Calculations with r2SCAN+D4, run in the unnamed code, provide the volume per atom and band gap of the 12 crystals that contain arsenic in the table below.

| crystal | structure | volume per atom (Å³) | band gap (eV) |
|---|---|---|---|
| RbAsF6 | R-3 | 14.72 | 6.687 |
| Cu3AsSe3S | R3m | 20.31 | 0.000 |
| AlGaAsP | Cm | 21.35 | 1.781 |
| Al2GaAs2P | P3m1 | 21.80 | 1.598 |
| As2S3 | C2/m | 22.02 | 1.001 |
| GaAlAs2 | P3m1 | 22.58 | 1.265 |
| Mg3As2 | Pn-3m | 23.17 | 1.285 |
| ThAs | CsCl type | 24.07 | 0.000 |
| GaIn3As4 | P-43m | 26.68 | 0.274 |
| Sr2As | I4/mmm | 32.42 | 0.000 |
| In4Sb3As | P-43m | 33.15 | 0.000 |
| Hg2AsI | R3m | 33.91 | 0.000 |

The volume per atom and the band gap tend to move in opposite directions: a larger volume per atom usually comes with a smaller band gap. The tendency does not hold for Mg3As2 and Cu3AsSe3S. Although Mg3As2 has a larger volume per atom (23.17 Å³ against 20.31 Å³), its band gap is larger than that of Cu3AsSe3S (1.285 eV against 0.000 eV).

Calculations of this kind do not show whether all of these crystals can be made, and some of them exist only on paper.